The table below lists the outward shift of the neighbours and maximum shift of a host atom of 9 point defects in crystals that contain germanium, calculated with GFN1-xTB in tblite.

| crystal | crystal structure | defect | mean outward shift of neighbours (Å) | max. shift of a host atom (Å) |
|---|---|---|---|---|
| Si3Ge5Sn2 | Imm2 | Ge-on-Si antisite (site 1 of 2), cell of 30 atoms | 0.029 | 0.03 |
| Si5Ge4Sn3 | P3m1 | Si-on-Ge antisite (site 2 of 4), cell of 36 atoms | −0.043 | 0.05 |
| Si4Ge3Sn3 | R3m | Si-on-Ge antisite (next to 1 Ge and 3 Si), cell of 30 atoms | −0.047 | 0.06 |
| Si4Ge11C | Pm | Si vacancy (site 1 of 4), cell of 31 atoms | −0.102 | 0.13 |
| SiGe | R3m | Ge vacancy (next to 1 Ge and 3 Si), +2.4% biaxial strain in the (0001) plane, cell of 31 atoms | −0.116 | 0.24 |
| Ge3C | P3m1 | Ge-on-C antisite (site 1 of 2), cell of 32 atoms | 0.243 | 0.28 |
| Si2Ge4SnPb | I-4 | Pb vacancy, cell of 31 atoms | −0.262 | 0.28 |
| Si5Ge3 | R3m | Ge vacancy (site 1 of 3), cell of 31 atoms | −0.172 | 0.38 |
| Si3Ge4Sn3 | R3m | Si vacancy (next to 1 Ge and 3 Si), cell of 29 atoms | −0.561 | 2.14 |

With 0.243 Å, the outward shift of the neighbours of the Ge-on-C antisite in Ge3C is the largest in the table. That of the Si vacancy in Si3Ge4Sn3, −0.561 Å, is the smallest. The outward shift of the neighbours and the maximum shift of a host atom tend to move in opposite directions: where the outward shift of the neighbours is larger, the maximum shift of a host atom is mostly smaller. The Ge-on-C antisite in Ge3C and the Si-on-Ge antisite in Si4Ge3Sn3 run against this tendency. The Ge-on-C antisite in Ge3C has the larger outward shift of the neighbours of the two (0.243 Å and −0.047 Å), while its maximum shift of a host atom is larger (0.28 Å and 0.06 Å).